Calculated maximum gap near the Fermi level and substitution energy of point defects in crystals that contain phosphorus

This entry collects 9 point defects in crystals that contain phosphorus. For each one, the maximum gap near the Fermi level and substitution energy were calculated with r2SCAN, and the runs were done in VASP.

```
crystal      crystal structure                      defect  max. gap near the Fermi level (eV)  substitution energy (eV)
Ca5P8                     C2/m  La-doped, cell of 26 atoms                                 1.3                      0.12
In3AgP2Se2               P-4m2  Cd-doped, cell of 32 atoms                                 0.5                      0.87
Al3In2As3P2                R3m  Te-doped, cell of 30 atoms                                 1.0                      1.35
Ga4AsP3                   Amm2  Zn-doped, cell of 32 atoms                                 1.5                      0.91
MgGeP2                   I-42d  Sb-doped, cell of 32 atoms                                 1.2                      1.63
Al5As3P2                   R3m  Si-doped, cell of 30 atoms                                 1.6                      2.17
BeSnAsP                     Cc  Al-doped, cell of 32 atoms                                 1.0                      0.47
AlGa2AsP2                 P3m1   C-doped, cell of 24 atoms                                 1.5                      2.52
K2BaMgP2O8               P-3m1  Sn-doped, cell of 42 atoms                                 3.6                      7.75
```

Looking down the table, you will see that a larger maximum gap near the Fermi level mostly comes with a higher substitution energy, although not in every case. There are exceptions, Te-doped Al3In2As3P2 among them. Its substitution energy (1.35 eV) is higher than that of La-doped Ca5P8 (0.12 eV), while its maximum gap near the Fermi level (1.0 eV) is smaller than that of La-doped Ca5P8 (1.3 eV). At 3.6 eV, Sn-doped K2BaMgP2O8 tops the table in maximum gap near the Fermi level, while Cd-doped In3AgP2Se2 sits at the bottom with 0.5 eV.

For the defect energies, the defects are neutral and the reference for exchanged atoms is the pure elements.